## Crystals that contain platinum: computed volume per atom and density of states near the Fermi level

The following table holds the volume per atom and density of states near the Fermi level of 11 crystals that contain platinum. All values come from calculations with PBEsol in SIESTA.

```
crystal,structure,volume per atom (Å³),DOS within 0.2 eV of the Fermi level (states/eV per atom)
TiAl3CuPt,Amm2,14.4,0.45
LaPt2GePb,Pmm2,21.7,0.58
LiZn2Pt,Heusler,13.4,0.29
CuPt,P4/mmm,13.2,0.99
Al4Ni3Pt,R3,12.7,0.25
NiPtGe2,Pmc2_1,14.8,0.28
LiPt7,Fm-3m,14.5,1.16
AlPt,CsCl type,14.5,0.32
Zn2Pt,antifluorite,16.8,0.28
Pd3Pt,Cu3Au type,14.5,1.88
LiLu2Pt,Heusler,19.5,0.70
```

Among the crystals, Pd3Pt reaches the highest density of states near the Fermi level with 1.88 states/eV per atom, while Al4Ni3Pt shows the lowest density of states near the Fermi level with 0.25 states/eV per atom. In this table the density of states near the Fermi level and the volume per atom show no clear relation.